## Films that contain germanium: calculated ionisation energy, band gap and electron affinity

We report the ionisation energy, band gap and electron affinity of 7 films that contain germanium. Every value results from a calculation with LDA in VASP 6.6.1. All calculations use structures that we first relax with r2SCAN.

```
crystal         crystal structure             film  ionisation energy (eV)  band gap (eV)  electron affinity (eV)
SiGe3(11-20)                  R3m  7.9 Å, H-capped                    4.60          1.101                     3.5
GeSn(100)                    Pmna  6.4 Å, H-capped                    4.73          0.747                     4.0
Ge5C(11-20)                  P3m1            3.8 Å                    4.89          0.400                     4.5
Sc2GeTe4(100)               I-4m2            8.7 Å                    5.00          0.522                     4.5
Si3Ge4C(11-20)               P3m1            3.7 Å                    5.04          0.695                     4.3
CdGeAs2(110)                I-42d            4.2 Å                    5.52          0.904                     4.6
Ge3N4(0001)                P6_3/m            7.7 Å                    6.21          0.850                     5.4
```

A larger electron affinity mostly goes with a higher ionisation energy in this set. Compared with Si3Ge4C(11-20), Ge5C(11-20) has a larger electron affinity (4.5 eV against 4.3 eV), yet a lower ionisation energy (4.89 eV against 5.04 eV), contrary to the trend. Ge3N4(0001) has the largest electron affinity in the table (5.4 eV), and SiGe3(11-20) has the smallest electron affinity (3.5 eV).